Surface energy, density of states near the Fermi level, work function and maximum atomic spin moment of films with (100) faces

We calculated the surface energy, density of states near the Fermi level, work function and maximum atomic spin moment of 6 films with (100) faces with PBEsol, using GPAW 26.7.0. The results are given in the table.

```
crystal        crystal structure   film  surface energy (J/m²)  DOS within 0.2 eV of the Fermi level (states/eV per atom)  work function (eV)  max. spin moment of an atom (μB)
Mn2CuSn(100)                Ama2  8.6 Å                    1.4                                                       0.79               4.476                             3.186
FeNi(100)                   Pmmn  5.0 Å                    2.7                                                       1.21               4.345                             2.912
CaMnSi(100)               P4/nmm  5.8 Å                    1.3                                                       0.77               3.155                             2.137
LiFeAs(100)               P4/nmm  3.7 Å                    1.3                                                       0.55               4.137                             1.921
TaVO4(100)                 I-4m2  5.8 Å                    1.1                                                       0.46               3.853                             1.489
CeCu2Ge2(100)             I4/mmm  6.2 Å                    1.6                                                       1.94               4.014                             0.860
```

The surface energy ranges from 1.1 J/m² for TaVO4(100) to 2.7 J/m² for FeNi(100). There is a tendency for the surface energy to increase with the density of states near the Fermi level. The tendency does not hold for CeCu2Ge2(100) and FeNi(100). Although the density of states near the Fermi level of CeCu2Ge2(100) is higher (1.94 states/eV per atom against 1.21 states/eV per atom), its surface energy is lower (1.6 J/m² against 2.7 J/m²).